Listed here are 6 films that contain silver together with their work function and density of states near the Fermi level, each obtained from a vdW-DF-C09 calculation in SIESTA. All structures used here had first been relaxed with PBEsol.

| crystal | crystal structure | film | work function (eV) | DOS within 0.2 eV of the Fermi level (states/eV per atom) |
|---|---|---|---|---|
| Mg2AgHg3(001) | – | 14 Å, Ag at the surface | 3.911 | 0.4 |
| Al3Ag(010) | R-3m | 4.3 Å | 4.246 | 0.4 |
| CoCu2Ag(11-20) | P-6m2 | 7.8 Å | 4.294 | 0.7 |
| Ag3Sn(100) | Pmmn | 4.8 Å | 4.410 | 0.5 |
| Al2CoAg(110) | P4/mmm | 8.1 Å | 4.624 | 0.5 |
| GaCoAgAu(110) | P4mm | 6.1 Å | 4.629 | 0.7 |

GaCoAgAu(110) shows the largest work function in the table (4.629 eV), while the smallest belongs to Mg2AgHg3(001) (3.911 eV). In general, the density of states near the Fermi level tends to be higher where the work function is larger, though not in every case. Al2CoAg(110) goes against this trend. Its work function is larger than that of CoCu2Ag(11-20), 4.624 eV against 4.294 eV. Yet its density of states near the Fermi level is lower, 0.5 states/eV per atom against 0.7 states/eV per atom. Al2CoAg(110) and GaCoAgAu(110) differ little in work function (4.624 eV and 4.629 eV) but clearly in density of states near the Fermi level (0.5 states/eV per atom and 0.7 states/eV per atom). The 3 crystals that contain cobalt have a mean work function of 4.516 eV, and the others one of 4.189 eV.